Calculations were carried out with the unnamed code at the r2SCAN level for 10 crystals that contain titanium. The density and volume per atom obtained are listed below. The mean atomic mass is not a result of the calculations but follows directly from the chemical formula.

```
crystal                    density (g/cm³)  mean atomic mass (u)  volume per atom (Å³)
TiSe (Pnma)                            6.0                  63.4                 17.54
TiH (P1)                               4.1                  24.4                  9.92
Ti3In (Cu3Au type)                     6.0                  64.6                 17.95
TiPt3 (Cu3Au type)                    17.4                 158.3                 15.07
CsTi3 (Cu3Au type)                     5.6                  69.1                 20.47
TiO2 (P4_2/nmc)                        4.5                  26.6                  9.84
SrTiO3 (cubic perovskite)              5.1                  36.7                 11.93
TiAl3 (Cu3Au type)                     3.5                  32.2                 15.47
Ti5Si3 (P6_3/mcm)                      4.4                  40.4                 15.35
Ti3AlC2 (P6_3/mmc)                     4.3                  32.4                 12.67
```

A tendency is observed for the density to be higher where the mean atomic mass is higher. A departure from this tendency is seen for Ti3AlC2 and TiO2. Although the mean atomic mass of Ti3AlC2 (32.4 u) is higher than that of TiO2 (26.6 u), its density is lower, at 4.3 g/cm³ against 4.5 g/cm³. Although heavier atoms are found in Ti3AlC2 than in TiO2, Ti3AlC2 is the less dense of the two. This is explained by the space the atoms occupy: the volume per atom is 12.67 Å³ for Ti3AlC2 against 9.84 Å³ for TiO2. As density is the mean atomic mass divided by the volume per atom, the larger volume outweighs the heavier atoms.